Table of calculated mean nearest-neighbour distance and formation energy: crystals of space group Pm

The table reports mean nearest-neighbour distance and formation energy for 9 crystals of space group Pm. These values were not measured but calculated, with PBEsol in GPAW. It should be kept in mind that the mean atomic mass follows from the formula and is not a calculated result.

| crystal | mean nearest-neighbour distance (Å) | formation energy (eV/atom) | mean atomic mass (u) |
|---|---|---|---|
| Pd2Pt6Si7Ge | 2.432 | -0.67 | 103 |
| Si8Ge5C3 | 2.114 | 0.47 | 39 |
| Hf2Ti2Si3Ge | 2.526 | -0.80 | 76 |
| Ag2TeH2O | 1.621 | -0.16 | 60 |
| Si6GeC | 2.148 | 0.20 | 32 |
| Ni4SiGe3 | 2.310 | -0.42 | 60 |
| Fe2TeSeS2 | 2.288 | -0.48 | 64 |
| Nb3V3S8 | 2.379 | -1.19 | 49 |
| Ti2CoNiPd2Si2 | 2.430 | -0.47 | 60 |

Values of the mean nearest-neighbour distance range from 1.621 Å for Ag2TeH2O to 2.526 Å for Hf2Ti2Si3Ge. An inverse relation between formation energy and mean nearest-neighbour distance is seen: the crystals with a higher formation energy mostly show a smaller mean nearest-neighbour distance. Counter to the trend, Pd2Pt6Si7Ge shows a mean nearest-neighbour distance of 2.432 Å, which is larger than the 2.379 Å found for Nb3V3S8, even though Pd2Pt6Si7Ge has the higher formation energy (-0.67 eV/atom against -1.19 eV/atom).